## Data brief: formation energy, mean nearest-neighbour distance and density of crystals of space group I4/mmm

Below are formation energy, mean nearest-neighbour distance and density of 10 crystals of space group I4/mmm. None of the values is measured. They were computed in VASP with revTPSS.

```
crystal   formation energy (eV/atom)  mean nearest-neighbour distance (Å)  density (g/cm³)
NbRe2                          0.021                                 2.72            16.47
V3Pd2                         −0.208                                 2.56             8.87
SnPb4Te5                      −0.377                                 3.21             7.81
HfAl3                         −0.413                                 2.81             6.42
SnPb4S5                       −0.543                                 2.93             7.11
SnPb4Se5                      −0.560                                 3.04             7.80
Sc2BC2                        −0.700                                 1.79             3.51
Ca2Bi                         −0.811                                 3.26             4.85
La2Sb                         −0.969                                 3.30             6.92
Sr2SnO4                       −2.500                                 2.16             5.63
```

No crystal here exceeds NbRe2 in density, at 16.47 g/cm³. None falls below Sc2BC2, at 3.51 g/cm³. The formation energy and the density tend to rise together. Crystals with a higher formation energy mostly have a higher density. HfAl3 and SnPb4Se5 form an exception. HfAl3 has a higher formation energy (−0.413 eV/atom against −0.560 eV/atom). Its density is lower all the same (6.42 g/cm³ against 7.80 g/cm³). The series SnPb4S5 7.11 g/cm³, SnPb4Se5 7.80 g/cm³, SnPb4Te5 7.81 g/cm³ changes one element, moving down its group. The density increases every time.